# Lattice parameter a and band gap of crystals of space group P3m1 that contain nitrogen

The table below covers 10 crystals of space group P3m1 that contain nitrogen. The lattice parameter a and band gap in it were calculated with PBE+rVV10L, using VASP 6.6.1. Unlike the other values, the mean atomic mass doesn't come from a calculation. The formula fixes it.

```
crystal   a (Å)  band gap (eV)  mean atomic mass (u)
AlBN2      2.86          4.167                    16
GaAlN2     3.16          2.700                    31
Hf2MoCN2   3.19          0.000                    82
YAlInN3    3.25          1.573                    45
YGaInN3    3.31          1.036                    53
InAlN2     3.33          0.849                    42
ScAlN2     3.34          3.111                    25
YScInN3    3.35          1.165                    48
Zn2NCl     3.46          0.000                    45
Zn2IN      3.64          0.150                    68
```

There's a tendency here in the other direction. Where the mean atomic mass is higher, the band gap is usually smaller. Against the trend, YGaInN3 has a higher mean atomic mass than Zn2NCl, 53 u against 45 u, and a band gap that is larger, 1.036 eV against 0.000 eV. Likewise for YScInN3 and InAlN2: YScInN3 comes with the higher mean atomic mass (48 u versus 42 u), and still the band gap of YScInN3 is larger than that of InAlN2, 1.165 eV as opposed to 0.849 eV.

It is worth keeping in mind that some of these crystals exist only on paper. The calculations say nothing about whether each one can actually be made.